# Computed substitution energy and density of states near the Fermi level for a set of point defects in crystals that contain tungsten

For 15 point defects in crystals that contain tungsten, the substitution energy and density of states near the Fermi level were calculated with PBE using VASP, and the results are given below.

```
crystal    crystal structure                                                             defect  substitution energy (eV)  DOS within 0.4 eV of the Fermi level (states/eV per atom)
WN                  P6_3/mmc                                         In-doped, cell of 32 atoms                      2.10                                                       0.32
W2MoSi6                 Immm                                         Ge-doped, cell of 27 atoms                      0.75                                                       0.14
WSiGe                   I4mm                                         Mo-doped, cell of 27 atoms                     -0.57                                                       0.21
TaNbWP3                 P3m1                                          V-doped, cell of 24 atoms                      0.30                                                       0.36
W2B                   I4/mcm  Mo-doped, −2% biaxial strain in the (001) plane, cell of 24 atoms                     -0.14                                                       0.55
Ta3WN4                 P-6m2                                         Bi-doped, cell of 32 atoms                      4.02                                                       0.13
HfW2             cubic Laves                                          V-doped, cell of 24 atoms                      1.68                                                       0.48
TiAl6W                P4/mmm                                         Nb-doped, cell of 32 atoms                     -0.03                                                       0.34
Ti3WSi8                 Amm2                                         Al-doped, cell of 48 atoms                     -0.20                                                       0.40
AlWMo2N4                  Cm                                          S-doped, cell of 24 atoms                     -1.10                                                       0.38
Hf2TaWC3                 R3m                                         Sc-doped, cell of 28 atoms                     -0.08                                                       0.41
TaW2Mo2N5               P3m1                                          O-doped, cell of 40 atoms                     -0.49                                                       0.46
W2C                    P-31m                                          S-doped, cell of 27 atoms                      2.65                                                       0.53
TaW3Si8               I4/mmm                                         Al-doped, cell of 24 atoms                      0.21                                                       0.26
Nb3W                   Fm-3m                                         Mo-doped, cell of 32 atoms                     -0.11                                                       1.04
```

In this table, the density of states near the Fermi level does not follow the substitution energy in any clear way.

All defects are treated as neutral. Their energies refer to atoms exchanged with the pure elements.